For 13 crystals of three elements, the Young's modulus and elastic constant C33 listed in the table are results of calculations carried out with UPET 0.3.1 at the PET-MAD-S 1.6 level.

\begin{tabular}{lrr}
\hline
crystal & Young's modulus (GPa) & C33 (GPa) \\
\hline
Cd2PI (R3m) & 28.0 & 34.7 \\
NaYS2 (R-3m) & 83.1 & 74.6 \\
BaZrIn6 (P4/mmm) & 63.3 & 84.8 \\
Cu3Ag3Au2 (P4mm) & 102.4 & 130.1 \\
GeSn5C4 (R3m) & 138.5 & 215.2 \\
Ni2SO (P4/mmm) & 144.5 & 298.5 \\
Zr6CN5 (P-3m1) & 344.9 & 357.8 \\
Hf2Ta3C5 (R-3m) & 385.0 & 376.0 \\
Ru3WN4 (P-3m1) & 173.8 & 409.3 \\
Ge2SnN4 (R3m) & 321.6 & 457.9 \\
Mo2SiP (P-6m2) & 379.9 & 480.4 \\
W2MoN3 (R3) & 188.2 & 558.0 \\
InB3N4 (P3m1) & 355.2 & 615.2 \\
\hline
\end{tabular}

- The highest Young's modulus in the set belongs to Hf2Ta3C5 (385.0 GPa), and the lowest to Cd2PI (28.0 GPa).
- In most of these crystals a higher Young's modulus is matched by a higher elastic constant C33, although this holds as a tendency rather than a rule.
- A counterexample is provided by Hf2Ta3C5, whose Young's modulus is higher than that of W2MoN3 (385.0 GPa against 188.2 GPa) while its elastic constant C33 is lower (376.0 GPa against 558.0 GPa).